The table lists the distance to the site's neighbours, density of states near the Fermi level and change in volume per atom of 14 point defects in crystals that contain nickel, as calculated with PBEsol in VASP.

| crystal | crystal structure | defect | mean distance to neighbours (Å) | DOS within 0.4 eV of the Fermi level (states/eV per atom) | change in volume (%) |
|---|---|---|---|---|---|
| ZrAlNi | P-62m | 16.7% Au | 2.592 | 0.7 | 2.911 |
| Fe3CoNi2 | P3m1 | 8.33% Pt | 2.628 | 1.0 | 1.567 |
| Fe3Co2Ni | P4/mmm | 8.33% Pt | 2.660 | 0.9 | 1.617 |
| Ni2PtIrSi4 | Pm | 6.25% Ge | 2.454 | 0.3 | 0.634 |
| Nb4NiSi | P4/mcc | Cu-doped, cell of 24 atoms | 2.591 | 0.9 | 0.326 |
| Ni6SiGe | P4/mmm | 8.33% Al | 2.465 | 0.6 | 2.255 |
| Co2NiSi6 | P-3m1 | 25% Fe | 2.301 | 0.3 | 0.306 |
| NiO | rock salt | Fe-doped, cell of 32 atoms | 2.077 | 0.9 | 0.926 |
| ZrNi2 | cubic Laves | 12.5% Ti | 2.835 | 1.1 | -1.274 |
| NiSb | NiAs type | 12.5% Fe | 2.558 | 0.6 | -0.555 |
| NiPt | P4/mmm | Au-doped, cell of 32 atoms | 2.657 | 1.4 | 0.402 |
| HfNiSi2 | Pmn2_1 | 25% Pd | 2.518 | 0.3 | 2.657 |
| Ni3PdSi4 | Pm | 16.7% Zn | 2.594 | 0.3 | 3.355 |
| FeNi5Pt2 | P4/mmm | 5% Pd | 2.613 | 1.2 | 1.203 |

The distance to the site's neighbours ranges from 2.077 Å for Fe-doped NiO to 2.835 Å for ZrNi2 with 12.5% Ti. The density of states near the Fermi level is mostly higher where the distance to the site's neighbours is larger. This tendency is not followed by Ni3PdSi4 with 16.7% Zn and Fe-doped NiO. Although Ni3PdSi4 with 16.7% Zn has the larger distance to the site's neighbours (2.594 Å against 2.077 Å), its density of states near the Fermi level is lower (0.3 states/eV per atom against 0.9 states/eV per atom).